Computed values for crystals that contain bismuth: effective electron mass and minimum direct gap

The following table gives calculated values for 6 crystals that contain bismuth: the effective electron mass and minimum direct gap, obtained with GLLB-SC in GPAW. The geometry of each crystal was taken from a previous relaxation with PBEsol. Unlike the other columns, the mean atomic mass comes from the formula alone and was not calculated.

```
crystal,electron mass (mₑ),mean atomic mass (u),minimum direct gap (eV)
AlBiO3 (R3c),0.43,56.8,5.105
Ca3BiN (Pm-3m),0.23,68.6,1.555
Ca2BiCl (P3m1),0.31,81.1,2.414
Cs2LiBiBr6 (Fm-3m),0.55,96.1,5.176
Cs2AgBiBr6 (Fm-3m),0.29,106.2,3.358
Ge2Bi2Te5 (Cm),0.20,133.5,0.707
```

Crystals with a larger minimum direct gap tend to have a larger effective electron mass as well, though not without exception. An exception can be seen in Cs2AgBiBr6 and Ca2BiCl. With a minimum direct gap of 3.358 eV against 2.414 eV, Cs2AgBiBr6 has the larger minimum direct gap, and still its effective electron mass is smaller: 0.29 mₑ against 0.31 mₑ for Ca2BiCl. The largest effective electron mass belongs to Cs2LiBiBr6, at 0.55 mₑ. The smallest effective electron mass belongs to Ge2Bi2Te5, at 0.20 mₑ.